This section looks at 10 crystals of space group C2/m. For each of them, the minimum optical phonon frequency and bulk modulus were calculated with CHGNet 0.3.0, using the chgnet package.

```
crystal    min. optical phonon at Γ (cm⁻¹)  bulk modulus (GPa)
HfV3O8                              -126.7                 215
Mn4ZnO8                               38.4                  69
Na2CoSnO4                            102.8                  74
HfTi2NbO8                            -29.6                 176
Li2TiCoO4                             74.8                  86
Ti2TaNbO8                            -44.2                 176
ZrTi2NbO8                            -83.8                 169
Ti2NbVO8                            -103.9                 185
Na2FeCoF6                             51.0                  41
Na2MnFeF6                             41.0                  44
```

The highest bulk modulus is found for HfV3O8 and the lowest for Na2FeCoF6, with values of 215 GPa and 41 GPa. The minimum optical phonon frequency and the bulk modulus tend to move in opposite directions, so a higher minimum optical phonon frequency usually comes with a lower bulk modulus. Na2CoSnO4 departs from this tendency: its minimum optical phonon frequency is higher than that of Na2FeCoF6 (102.8 cm⁻¹ against 51.0 cm⁻¹), yet its bulk modulus is higher (74 GPa against 41 GPa). The same kind of deviation appears for Li2TiCoO4 and Mn4ZnO8. The minimum optical phonon frequency of Li2TiCoO4 is higher (74.8 cm⁻¹ against 38.4 cm⁻¹), while its bulk modulus, 86 GPa, is higher than the value of 69 GPa for Mn4ZnO8. The table uses negative numbers to mark imaginary phonon frequencies. When such a frequency appears, the structure cannot be stable in this form.